Density and band gap of crystals of space group F-43m

Below are 12 crystals of space group F-43m with their density and band gap. All values were calculated in GPAW 26.7.0 at the RPBE level.

```
crystal     density (g/cm³)  band gap (eV)
AgAu2Sn              12.578          0.000
AgPd2Sn              10.242          0.000
Co2AgSn               9.105          0.000
TiAlCoMo              6.417          0.000
TiCoNiMo              8.136          0.000
Ni2AgSn               9.210          0.000
Al2AsP                2.927          1.578
SnSiO4                2.507          2.687
BaSrTiSnO6            5.871          2.712
SiGeO4                2.289          3.659
TiSiO4                1.803          3.943
HfSiO4                3.099          4.717
```

- On the whole, crystals with a higher density have a smaller band gap, though not without exception.
- Compare BaSrTiSnO6 with Al2AsP: BaSrTiSnO6 has the higher density (5.871 g/cm³ against 2.927 g/cm³) but the larger band gap (2.712 eV against 1.578 eV).
- Range of density: from 1.803 g/cm³ for TiSiO4 up to 12.578 g/cm³ for AgAu2Sn.
- Mean density: 10.284 g/cm³ for the 4 crystals that contain silver, 4.131 g/cm³ for the rest.

Volumes from RPBE tend to be a little too large, which makes the densities a little too low. Calculations of this kind say nothing about whether each crystal can actually be made, and some of them are known only on paper.